This table holds calculated values for 17 crystals that contain tantalum. It gives their transverse speed of sound and Grüneisen parameter. PBEsol in VASP was used.

\begin{tabular}{lrrr}
\hline
crystal & structure & transverse speed of sound (km/s) & Grüneisen parameter at 300 K \\
\hline
TaRh & P4/mmm & 2.5 & 2.30 \\
TaRuN & P4/nmm & 3.5 & 2.15 \\
TaNbNi2 & P4/mmm & 2.1 & 2.05 \\
HfTaC2 & P4/mmm & 4.0 & 1.80 \\
TiTa3C4 & P4/mmm & 4.3 & 1.79 \\
TaAl2B6 & R-3m & 4.8 & 1.76 \\
TaNb2B6 & R-3m & 5.0 & 1.76 \\
HfTaC2 & R-3m & 4.0 & 1.73 \\
Ta2Mo & I4/mmm & 2.0 & 1.71 \\
TaNbMo2 & P4/mmm & 2.8 & 1.65 \\
TaNbMo2 & Heusler & 2.8 & 1.65 \\
TaV & CsCl type & 2.0 & 1.65 \\
TaV2B6 & R-3m & 5.5 & 1.61 \\
TaAl & Cmmm & 2.6 & 1.56 \\
TaSb2 & C2/m & 2.7 & 1.40 \\
TaInO4 & P2/c & 2.9 & 0.81 \\
YTaO4 & I4\_1/amd & 2.6 & 0.62 \\
\hline
\end{tabular}

In this table, the Grüneisen parameter does not follow the transverse speed of sound in any clear way.